Calculations with PBEsol in CP2K 2026.2 have given us the maximum gap near the Fermi level, distance to the site's neighbours and change in volume per atom of 12 point defects in crystals that contain phosphorus, which are set out in the table below.

```
crystal    crystal structure                      defect  max. gap near the Fermi level (eV)  mean distance to neighbours (Å)  change in volume (%)
Al3Ga3PN5                 P1                       20% S                                1.50                             2.37                 10.72
AlIn2AsP2               P3m1  Te-doped, cell of 24 atoms                                0.45                             2.84                  2.56
CdGeP2                 I-42d  Te-doped, cell of 40 atoms                                0.47                             2.76                  1.14
InP              zinc blende  Lu-doped, cell of 32 atoms                                0.70                             2.62                  0.75
ZnSnP2                 I-42d  Lu-doped, cell of 40 atoms                                0.86                             2.62                  0.38
Al4Sb3P                   Cm                    8.33% Te                                0.25                             2.76                  0.21
AlP              zinc blende  Cl-doped, cell of 54 atoms                                1.54                             2.64                  0.17
AlIn3P4                P-43m  Si-doped, cell of 32 atoms                                0.97                             2.32                 -0.11
AlInAsP                 Pmm2  Zn-doped, cell of 24 atoms                                0.61                             2.40                 -0.40
CdHgPI                  Pmm2                      25% Al                                0.72                             2.38                 -1.24
Al2AsP                 P-4m2   S-doped, cell of 32 atoms                                1.09                             2.45                 -1.33
Y2CdP2Br2                R3m                      25% Se                                0.22                             2.84                 -2.43
```

Among these crystals, Al3Ga3PN5 with 20% S has the largest change in volume per atom, at 10.72 %, while Y2CdP2Br2 with 25% Se has the smallest, at -2.43 %. No consistent trend links the distance to the site's neighbours to the change in volume per atom across these crystals.